**Calculated ionisation energy and minimum direct gap of films with (010) faces**

In the table I have put together the ionisation energy and minimum direct gap of 11 films with (010) faces. I calculated every value myself in GPAW 26.7.0 at the HSE06@PBE level. Before these calculations, I had relaxed the crystal structures with r2SCAN.

```
crystal	crystal structure	film	ionisation energy (eV)	minimum direct gap (eV)
CaCl2(010)	Pnnm	16.0 Å	8.82	6.91
MgZnO2(010)	Cm	4.9 Å	7.01	3.88
LaCO(010)	C2/m	7.9 Å	5.42	4.64
Si3Sn(010)	Fmm2	14.5 Å, H-capped	4.65	1.19
KSb2(010)	C2/m	6.3 Å	2.51	0.23
In2O3(010)	Pbcn	8.3 Å	7.61	1.65
HfO2(010)	P2_1/c	7.7 Å	4.97	3.41
TlAgTe(010)	Pnma	7.3 Å	5.07	1.32
AlB2N3(010)	Cc	12.1 Å	6.16	3.87
CsO(010)	Immm	6.4 Å	3.57	2.57
CaH2(010)	Pnma	8.8 Å	5.09	4.33
```

There is a rough trend in the table. The crystals with a larger minimum direct gap usually also have a higher ionisation energy. For CaH2(010) and In2O3(010), the relation is reversed. The minimum direct gap of CaH2(010) is larger (4.33 eV against 1.65 eV), but its ionisation energy is lower (5.09 eV against 7.61 eV). At the top of the range for minimum direct gap is CaCl2(010) with 6.91 eV, and at the bottom is KSb2(010) with 0.23 eV.